Table of effective hole mass and minimum direct gap, calculated with PW91 in FLEUR MaX-R8.1, covering 6 crystals of four elements. Structures were relaxed beforehand with r2SCAN. Calculations of this kind say nothing about whether each crystal can actually be made, and some of them are known only on paper.

\begin{tabular}{lrrr}
\hline
crystal & structure & hole mass (mₑ) & minimum direct gap (eV) \\
\hline
Zn4TeSe2S & P3m1 & 0.262 & 0.373 \\
MgSnTeSe & P3m1 & 0.217 & 0.525 \\
ZrTiSn2O6 & Fm-3m & 0.381 & 1.818 \\
MgPbTeSe & P3m1 & 0.501 & 1.913 \\
Cs2AgSbCl6 & Fm-3m & 0.410 & 2.345 \\
La2ScAlO6 & I4/m & 0.946 & 3.567 \\
\hline
\end{tabular}

Range of effective hole mass: from 0.217 mₑ for MgSnTeSe up to 0.946 mₑ for La2ScAlO6. There is a general tendency here for a larger minimum direct gap to go with a larger effective hole mass. The trend fails for MgSnTeSe and Zn4TeSe2S. Although the minimum direct gap of MgSnTeSe is larger (0.525 eV, against 0.373 eV), its effective hole mass is smaller, at 0.217 mₑ against 0.262 mₑ. For the 3 entries that contain selenium, the mean effective hole mass comes to 0.327 mₑ, against 0.579 mₑ for the others.